For 12 crystals of space group C2/m we calculated the mean nearest-neighbour distance, minimum optical phonon frequency, maximum zone-centre phonon frequency without LO shift and formation energy with SevenNet-0, using SevenNet, and collected the results in the table below.

```
crystal,mean nearest-neighbour distance (Å),min. optical phonon at Γ (cm⁻¹),"max. phonon at Γ, no LO shift (cm⁻¹)",formation energy (eV/atom)
Sc2Ge3Te3Se3,2.74,-105,191.2,-0.66
Ti3SiSe8,2.49,-105,359.9,-0.80
Hf5NbN6,2.23,-74,516.3,-1.67
HfTi2Nb3N6,2.14,31,563.6,-1.39
Cs2CuAuO2,2.27,36,588.9,-0.94
GaBSb2,2.62,55,423.4,0.35
Ca2ZrRuO6,2.09,60,721.2,-2.52
Nb2W3,2.73,65,188.8,-0.15
Cu5Pt,2.54,70,235.9,-0.06
TiTa5C6,2.21,74,623.8,-0.71
MnFe2CoNi8,2.48,104,289.8,-0.04
Li2AlGaO4,2.00,198,590.2,-2.37
```

- GaBSb2 has the highest formation energy in the table, at 0.35 eV/atom. The lowest formation energy belongs to Ca2ZrRuO6, at -2.52 eV/atom.
- Across the table, a higher formation energy tends to go with a larger mean nearest-neighbour distance.
- Compare MnFe2CoNi8 with Sc2Ge3Te3Se3. Although MnFe2CoNi8 has the higher formation energy (-0.04 eV/atom, against -0.66 eV/atom), its mean nearest-neighbour distance of 2.48 Å is smaller than the 2.74 Å of Sc2Ge3Te3Se3.
- Averaging the formation energy over the 3 crystals that contain oxygen gives -1.94 eV/atom. The same average over the other crystals gives -0.57 eV/atom.

In the phonon table, a negative frequency stands for an imaginary one. If you see such a value, the structure is not stable in the form given here. Not every crystal here is known to be makeable. These calculations cannot show that, and some of the entries exist only on paper.